I calculated the formation energy, effective electron mass and lattice parameter a of 8 crystals of space group P3m1 that contain sulfur with PBE+D3(BJ), using GPAW, and the table lists the results.

\begin{tabular}{lrrr}
\hline
crystal & formation energy (eV/atom) & electron mass (mₑ) & a (Å) \\
\hline
W3MoSe4S4 & -0.776 & 0.57 & 3.212 \\
W3MoSe6S2 & -0.687 & 0.52 & 3.245 \\
ZrPtS4 & -1.057 & 0.59 & 3.588 \\
PtSnS4 & -0.489 & 0.55 & 3.607 \\
ZrSn2Se2S4 & -0.842 & 0.54 & 3.698 \\
Zr2Sn3Se5S5 & -0.892 & 0.57 & 3.725 \\
Ga8Te2Se3S3 & -0.525 & 0.12 & 3.798 \\
GaIn3TeSeS2 & -0.495 & 0.11 & 3.962 \\
\hline
\end{tabular}

On the whole, the effective electron mass is smaller where the formation energy is higher. Compare PtSnS4 and W3MoSe6S2. Although the formation energy of PtSnS4 (−0.489 eV/atom) is higher than that of W3MoSe6S2 (−0.687 eV/atom), the effective electron mass of PtSnS4 (0.55 mₑ) is larger than that of W3MoSe6S2 (0.52 mₑ). A near match in formation energy (−0.489 eV/atom for PtSnS4, −0.495 eV/atom for GaIn3TeSeS2) does not bring a match in effective electron mass, which is 0.55 mₑ and 0.11 mₑ respectively.